**Table of lattice parameter a, static permittivity and electronic permittivity, crystals of space group Fm-3m**

Below are 8 crystals of space group Fm-3m. For each, lattice parameter a, static permittivity and electronic permittivity were calculated with r2SCAN+D3(BJ), using the unnamed plane-wave code.

```
crystal     a (Å)  static relative permittivity  electronic relative permittivity
Ba2ZrPdO6  8.1659                            23                             6.381
Sr2SiGeO6  7.4334                            18                             3.886
Cs2SiF6    8.8234                             5                             1.988
Sr2ZrPdO6  8.0196                            28                             5.758
Ba2YSbO6   8.4085                            21                             3.954
Ba2LuSbO6  8.3393                            20                             4.026
K2MgZnF6   7.9940                             7                             2.131
Ba2LaSbO6  8.6416                            34                             3.997
```

Ba2ZrPdO6 has the highest electronic permittivity in the table, 6.381. The lowest electronic permittivity belongs to Cs2SiF6, with 1.988. Crystals with a higher electronic permittivity mostly have a higher static permittivity as well. Compare Ba2ZrPdO6 and Ba2LaSbO6. For Ba2ZrPdO6, the electronic permittivity is 6.381, for Ba2LaSbO6 it is 3.997. So the electronic permittivity of Ba2ZrPdO6 is higher. But the static permittivity of Ba2ZrPdO6, 23, is lower than that of Ba2LaSbO6, 34. Ba2LuSbO6 and Ba2LaSbO6 almost match in electronic permittivity (4.026, 3.997). In static permittivity they differ clearly (20, 34).